**Exercise on crystals that contain barium: band gaps**

For this exercise we calculated the band gaps of 8 crystals that contain barium with PBEsol, using PySCF 2.15.1, and collected the results in the table. Keep in mind that the geometries come from an HSE06 relaxation carried out beforehand. Mind that the mean atomic mass was not calculated in the same sense as the other columns: it is fixed by the chemical formula.

| crystal | structure | mean atomic mass (u) | band gap (eV) |
|---|---|---|---|
| BaGa2O4 | P6_322 | 49 | 3.014 |
| BaTiO3 | R3m | 47 | 2.458 |
| BaAl2O4 | P6_322 | 36 | 3.929 |
| BaAgP | P6_3/mmc | 92 | 0.000 |
| BaTaNO2 | P4mm | 73 | 1.264 |
| BaZrO3 | cubic perovskite | 55 | 3.058 |
| Ba2ZrTiO6 | P4mm | 51 | 2.316 |
| BaAlGaO4 | P6_3 | 43 | 3.508 |

Compare the band gap with the mean atomic mass: where the first is larger, the second is usually lower. The tendency does not hold for BaZrO3 and BaTiO3. The band gap of BaZrO3 is larger, 3.058 eV against 2.458 eV, but its mean atomic mass, 55 u, is higher than that of BaTiO3, 47 u. The band gap ranges from 0.000 eV for BaAgP to 3.929 eV for BaAl2O4.

One should expect band gaps from PBEsol to be somewhat smaller than measured band gaps.